This table covers 13 crystals of space group Fm-3m that contain oxygen. It gives their lattice parameter a, bulk modulus and formation energy, calculated with MACE-MPA-0. The program was MACE 0.3.16. Mean atomic mass comes from the chemical formula alone, not from the calculations.

| crystal | a (Å) | bulk modulus (GPa) | mean atomic mass (u) | formation energy (eV/atom) |
|---|---|---|---|---|
| K2ZrRuO6 | 8.126 | 142 | 36.65 | -2.031 |
| Ba2InOsO6 | 8.349 | 132 | 67.57 | -2.056 |
| ScPb2AsO6 | 7.975 | 154 | 63.03 | -1.914 |
| KZr2AlO6 | 8.374 | 138 | 34.45 | -2.351 |
| Ba2GaOsO6 | 8.116 | 133 | 63.06 | -2.095 |
| Ba2BiAsO6 | 8.448 | 127 | 65.46 | -2.071 |
| LuAl2BiO6 | 7.481 | 199 | 53.39 | -2.714 |
| Ba2ZrTiO6 | 8.285 | 154 | 50.97 | -3.302 |
| Sr2CdOsO6 | 8.317 | 119 | 57.39 | -1.927 |
| Ba2TaSnO6 | 8.505 | 91 | 67.03 | -2.694 |
| CaTi2SnO6 | 7.841 | 188 | 35.05 | -2.791 |
| KHf2AlO6 | 8.255 | 144 | 51.91 | -2.529 |
| NaLuZr2O6 | 8.264 | 167 | 47.64 | -2.914 |

The highest bulk modulus belongs to LuAl2BiO6, at 199 GPa. The lowest bulk modulus belongs to Ba2TaSnO6, at 91 GPa. There is a negative tendency. Where the bulk modulus is higher, the lattice parameter a is mostly smaller.

Not every pair fits. For Ba2ZrTiO6 the bulk modulus is 154 GPa and the lattice parameter a is 8.285 Å. For Ba2GaOsO6 they are 133 GPa and 8.116 Å. The lattice parameter a of Ba2ZrTiO6 is larger, although its bulk modulus is higher. Likewise, the bulk modulus of KZr2AlO6, 138 GPa, is higher than that of Sr2CdOsO6, 119 GPa. The lattice parameter a of KZr2AlO6 is larger, however: 8.374 Å compared with 8.317 Å. For the 5 crystals that contain barium, the bulk modulus averages 127 GPa. The remaining crystals average 156 GPa.